The mean nearest-neighbour distance and bulk modulus of 13 crystals that contain tantalum have been calculated with PET-OMat-S, using UPET. The results are collected in the following table.

\begin{tabular}{lrr}
\hline
crystal & mean nearest-neighbour distance (Å) & bulk modulus (GPa) \\
\hline
Zr2TaNbN4 (P-6m2) & 2.2387 & 281 \\
Hf2TaC3 (Immm) & 2.2764 & 257 \\
TaNb4P5 (Amm2) & 2.5505 & 188 \\
HfTaO4 (P-42\_1m) & 2.0461 & 227 \\
TaNbCN (P4/mmm) & 2.2260 & 305 \\
TaNb3P4 (C2) & 2.5431 & 189 \\
TaAl12 (Im-3) & 2.7693 & 83 \\
TaNbCN (Pma2) & 2.2227 & 309 \\
TaAl2Cu (I4/mmm) & 2.7206 & 126 \\
TiTa2N3 (P-6) & 2.0779 & 261 \\
TaIrO4 (P2\_1/c) & 2.0002 & 236 \\
TaMnZn (Ama2) & 2.4669 & 170 \\
TaAlCu2 (P4/mmm) & 2.5941 & 151 \\
\hline
\end{tabular}

Where the bulk modulus is higher, the mean nearest-neighbour distance is mostly smaller. An exception is found in Zr2TaNbN4 and HfTaO4: the bulk modulus of Zr2TaNbN4 is higher (281 GPa against 227 GPa), yet its mean nearest-neighbour distance is larger (2.2387 Å against 2.0461 Å). For TaNbCN (Pma2) a bulk modulus of 309 GPa was obtained, the highest in the set, and for TaAl12 one of 83 GPa, the lowest.

Whether every one of these crystals can be made cannot be determined from such calculations. Some are known only on paper.